# Crystals of space group Cmcm: formation energy and density of states near the Fermi level

Calculated with PBEsol in Quantum ESPRESSO, the formation energy and density of states near the Fermi level of 15 crystals of space group Cmcm are collected in the table below.

| crystal | formation energy (eV/atom) | DOS within 0.2 eV of the Fermi level (states/eV per atom) |
|---|---|---|
| V3Mo | -0.072 | 1.304 |
| CsSi | 0.044 | 0.586 |
| MgAg2 | -0.189 | 0.324 |
| Nb3Mo | -0.060 | 1.042 |
| MgAl2Cu | -0.191 | 0.274 |
| Mo3B | -0.212 | 0.661 |
| ZrCdH3 | -0.192 | 0.250 |
| HfPt | -1.135 | 0.458 |
| GeH4 | 0.266 | 0.135 |
| Ta3Mo | -0.079 | 1.008 |
| ZrPt | -1.096 | 0.438 |
| Co3SiGe | -0.252 | 0.591 |
| BaSn | -0.757 | 0.404 |
| ZrCoH3 | -0.513 | 0.490 |
| Fe2CoPd | 0.056 | 0.748 |

For these crystals, knowing the formation energy says little about the density of states near the Fermi level. Averaged over the 4 crystals that contain molybdenum, the density of states near the Fermi level comes to 1.004 states/eV per atom. For the others the mean is 0.427 states/eV per atom. For V3Mo 1.304 states/eV per atom, Nb3Mo 1.042 states/eV per atom, Ta3Mo 1.008 states/eV per atom, which differ only in one element taken further down its group, the density of states near the Fermi level goes down at each step. Of all entries, V3Mo shows the highest density of states near the Fermi level and GeH4 the lowest, with 1.304 states/eV per atom and 0.135 states/eV per atom respectively.